## Calculated maximum atomic spin moment and density of states near the Fermi level of films that contain titanium

Calculations with PBE in Quantum ESPRESSO give the maximum atomic spin moment and density of states near the Fermi level of the 7 films that contain titanium listed here.

| crystal | crystal structure | film | max. spin moment of an atom (μB) | DOS within 0.2 eV of the Fermi level (states/eV per atom) |
|---|---|---|---|---|
| HfTi2NbSi4(010) | – | 10 Å, Nb at the surface | 0.1 | 0.68 |
| MgTiCu2(110) | P4/mmm | 8.8 Å | 0.3 | 0.84 |
| TiIn(11-20) | WC type | 9.3 Å | 0.5 | 1.23 |
| ZrTi3VN5(110) | I4mm | 6.5 Å | 0.7 | 0.44 |
| Ti3CoO2(10-10) | – | 10 Å, Co at the surface | 1.1 | 0.38 |
| Zr2Ti2VN5(010) | Immm | 8.8 Å | 1.2 | 0.54 |
| Ti2CrN3(110) | I4/mmm | 4.2 Å | 2.2 | 0.39 |

The highest density of states near the Fermi level in the table belongs to TiIn(11-20) (1.23 states/eV per atom), the lowest to Ti3CoO2(10-10) (0.38 states/eV per atom). As a rule, a larger maximum atomic spin moment goes with a lower density of states near the Fermi level, though the pattern is not strict. TiIn(11-20) and HfTi2NbSi4(010) go against this tendency. The maximum atomic spin moment of TiIn(11-20) is larger (0.5 μB against 0.1 μB), while its density of states near the Fermi level is higher: 1.23 states/eV per atom against 0.68 states/eV per atom. The 3 crystals that contain nitrogen have a mean density of states near the Fermi level of 0.46 states/eV per atom, compared with 0.78 states/eV per atom for the others.